Calculated volume per atom, minimum direct gap and effective electron mass of crystals that contain fluorine

The volume per atom, minimum direct gap and effective electron mass in this table belong to 7 crystals that contain fluorine and result from calculations with rev-vdW-DF2 in CP2K. The formula alone fixes the mean atomic mass, so this column does not come from the calculations.

| crystal | structure | volume per atom (Å³) | mean atomic mass (u) | minimum direct gap (eV) | electron mass (mₑ) |
|---|---|---|---|---|---|
| SrF2 | fluorite | 16.49 | 42 | 6.73 | 0.51 |
| NaBiF6 | Fm-3m | 20.62 | 43 | 2.18 | 1.02 |
| NaSbF6 | Fm-3m | 18.96 | 32 | 4.19 | 0.91 |
| Cs2AlAgF6 | Fm-3m | 16.80 | 51 | 3.46 | 0.56 |
| BaIF | P4/nmm | 29.05 | 94 | 3.94 | 0.48 |
| SrBrF | P4/nmm | 21.95 | 62 | 5.00 | 0.32 |
| SrIF | P4/nmm | 26.92 | 78 | 4.24 | 0.30 |

The effective electron mass ranges from 0.30 mₑ for SrIF up to 1.02 mₑ for NaBiF6. Sort the table by mean atomic mass, and the effective electron mass mostly decreases along it. Compare NaBiF6 and SrF2: the mean atomic mass is 43 u for NaBiF6 and 42 u for SrF2, while the effective electron mass is 1.02 mₑ and 0.51 mₑ. So NaBiF6 has the higher mean atomic mass but a larger effective electron mass. Split the table into the 3 crystals that contain strontium and the rest. The mean effective electron mass is 0.38 mₑ in the first group and 0.74 mₑ in the second.